Below are calculated distance to the site's neighbours and maximum gap near the Fermi level for 14 point defects in crystals that contain copper. Method: HSE06, program: unnamed code.

```json
[
  {"crystal": "Zn2AlCuTe4", "crystal structure": "I-42m", "defect": "Pb-doped, cell of 40 atoms", "mean distance to neighbours (Å)": 2.9659, "max. gap near the Fermi level (eV)": 1.06},
  {"crystal": "In4CuAg3Te8", "crystal structure": "P-4", "defect": "Bi-doped, cell of 32 atoms", "mean distance to neighbours (Å)": 2.8319, "max. gap near the Fermi level (eV)": 0.54},
  {"crystal": "GaInCuAgTe4", "crystal structure": "I-4", "defect": "20% Hg", "mean distance to neighbours (Å)": 2.8045, "max. gap near the Fermi level (eV)": 0.99},
  {"crystal": "ZnCuAgSnTe4", "crystal structure": "I-4", "defect": "In-doped, cell of 32 atoms", "mean distance to neighbours (Å)": 2.8002, "max. gap near the Fermi level (eV)": 0.46},
  {"crystal": "GaCuTe2", "crystal structure": "I-42d", "defect": "10% Ag", "mean distance to neighbours (Å)": 2.7531, "max. gap near the Fermi level (eV)": 1.30},
  {"crystal": "Cu2ZnSnSe4", "crystal structure": "I-4", "defect": "Te-doped, cell of 32 atoms", "mean distance to neighbours (Å)": 2.7136, "max. gap near the Fermi level (eV)": 0.69},
  {"crystal": "Cu2HgSiTe4", "crystal structure": "I-42m", "defect": "Ge-doped, cell of 40 atoms", "mean distance to neighbours (Å)": 2.6155, "max. gap near the Fermi level (eV)": 0.82},
  {"crystal": "GaCuHg2S4", "crystal structure": "I-4", "defect": "10% Ag", "mean distance to neighbours (Å)": 2.5502, "max. gap near the Fermi level (eV)": 1.10},
  {"crystal": "InCuTe2", "crystal structure": "I-42d", "defect": "S-doped, cell of 32 atoms", "mean distance to neighbours (Å)": 2.4543, "max. gap near the Fermi level (eV)": 0.99},
  {"crystal": "CuInS2", "crystal structure": "P-4m2", "defect": "10% Zn", "mean distance to neighbours (Å)": 2.3601, "max. gap near the Fermi level (eV)": 1.29},
  {"crystal": "AlGaCu2S4", "crystal structure": "I-42m", "defect": "6.25% Zn", "mean distance to neighbours (Å)": 2.3445, "max. gap near the Fermi level (eV)": 2.02},
  {"crystal": "Cu2ZnSnS4", "crystal structure": "I-42m", "defect": "Si-doped, cell of 32 atoms", "mean distance to neighbours (Å)": 2.1653, "max. gap near the Fermi level (eV)": 1.49},
  {"crystal": "AlCuO2", "crystal structure": "P6_3/mmc", "defect": "Se-doped, cell of 32 atoms", "mean distance to neighbours (Å)": 2.1032, "max. gap near the Fermi level (eV)": 1.10},
  {"crystal": "CuBSe2", "crystal structure": "I-42d", "defect": "S-doped, cell of 32 atoms", "mean distance to neighbours (Å)": 1.9505, "max. gap near the Fermi level (eV)": 2.38}
]
```

- As a rule, though with exceptions, the distance to the site's neighbours is smaller where the maximum gap near the Fermi level is larger.
- Compare Pb-doped Zn2AlCuTe4 and Te-doped Cu2ZnSnSe4: Pb-doped Zn2AlCuTe4 has a maximum gap near the Fermi level of 1.06 eV and Te-doped Cu2ZnSnSe4 one of 0.69 eV, so Pb-doped Zn2AlCuTe4 has the larger maximum gap near the Fermi level. Its distance to the site's neighbours is larger, though: 2.9659 Å for Pb-doped Zn2AlCuTe4, 2.7136 Å for Te-doped Cu2ZnSnSe4.
- 7 of the crystals contain tellurium. Their distance to the site's neighbours averages 2.7465 Å, while the others come to 2.3125 Å.
- The largest distance to the site's neighbours belongs to Pb-doped Zn2AlCuTe4 (2.9659 Å), the smallest to S-doped CuBSe2 (1.9505 Å).